Below are electron affinity, minimum direct gap and ionisation energy of 15 films that contain germanium. All values come from HSE06@PBE calculations in GPAW. Before the calculations, each structure was relaxed with PBEsol.

\begin{tabular}{lrrrrr}
\hline
crystal & crystal structure & film & electron affinity (eV) & minimum direct gap (eV) & ionisation energy (eV) \\
\hline
SiGeO4(001) & P2\_1 & 14.0 Å & 4.9 & 4.603 & 9.48 \\
GeO2(100) & rutile & 4.4 Å & 5.6 & 4.441 & 9.98 \\
GeC(10-10) & wurtzite & 5.6 Å, H-capped & 1.2 & 3.953 & 5.12 \\
ZnGeO3(11-20) & R-3 & 7.5 Å & 4.9 & 3.700 & 8.62 \\
In2Ge2O7(110) & C2/m & 5.2 Å & 5.4 & 3.540 & 8.84 \\
GeSnN2(010) & Ima2 & 7.7 Å & 3.0 & 2.513 & 5.05 \\
GeSnS2(010) & Cm & 3.9 Å & 3.6 & 2.034 & 5.34 \\
Si5Ge(100) & I-4m2 & 7.7 Å, H-capped & 3.2 & 1.878 & 5.07 \\
Si4GeSn(010) & Imm2 & 6.0 Å, H-capped & 3.2 & 1.758 & 4.93 \\
SiGe2Sn(110) & I-42d & 10.3 Å, H-capped & 3.3 & 1.557 & 4.78 \\
CdGeP2(110) & I-42d & 6.1 Å & 4.7 & 1.181 & 5.85 \\
Si2Ge2Br(010) & – & 13 Å, H-capped, Br at the surface & 4.6 & 1.134 & 5.50 \\
Ge2TeS(010) & Cm & 6.0 Å & 4.0 & 1.075 & 4.99 \\
Ge2SnTe2Se(11-20) & P3m1 & 6.3 Å & 4.1 & 0.952 & 4.73 \\
Ge3Sn3Te3SeS2(010) & Cm & 18.6 Å & 3.9 & 0.775 & 4.70 \\
\hline
\end{tabular}

The minimum direct gap ranges from 0.775 eV for Ge3Sn3Te3SeS2(010) to 4.603 eV for SiGeO4(001). A larger minimum direct gap generally goes with a higher ionisation energy in this set.

An exception: the minimum direct gap of GeSnN2(010) is larger than that of CdGeP2(110) (2.513 eV against 1.181 eV), whereas its ionisation energy is lower (5.05 eV against 5.85 eV). Of the crystals listed, 4 contain oxygen. Their mean minimum direct gap is 4.071 eV, compared with 1.710 eV for the others.